# Computed ionisation energy and electron affinity for films with (11-20) faces

I calculated the ionisation energy and electron affinity of 14 films with (11-20) faces with PBE+D3, using CP2K 2026.2, and collect the results in the table below. The structures used here had been relaxed with PBEsol in advance.

```
crystal             crystal structure             film  ionisation energy (eV)  electron affinity (eV)
AlInCdO4(11-20)                   R3m            6.6 Å                     6.2                    4.79
Al2AsP(11-20)                     R3m            3.9 Å                     5.8                    3.70
Zn3Cd2Te2S3(11-20)                R3m            4.1 Å                     5.8                    3.20
MgZnO2(11-20)                    P3m1            4.9 Å                     5.7                    3.41
Al2Ga3P5(11-20)                   R3m            7.7 Å                     5.7                    4.38
Al2GaN3(11-20)                   P3m1            9.4 Å                     5.6                    3.36
CdHgTeSe(11-20)                   R3m            6.7 Å                     5.1                    3.99
InAlN2(11-20)                    P3m1            5.0 Å                     5.1                    4.36
Mg2ZnS3(11-20)                  P-3m1            9.1 Å                     5.0                    4.02
Si3GeSn2(11-20)                  P3m1  4.1 Å, H-capped                     5.0                    3.00
AlInCu2O4(11-20)                P-3m1            6.1 Å                     4.6                    4.22
Ga3Sb2As(11-20)                  P3m1            8.5 Å                     4.6                    3.91
AlGaBi2(11-20)                   P3m1            6.7 Å                     4.5                    4.38
LaAgO2(11-20)                    R-3m            7.6 Å                     4.2                    1.68
```

I see no systematic connection between the ionisation energy and the electron affinity in these data.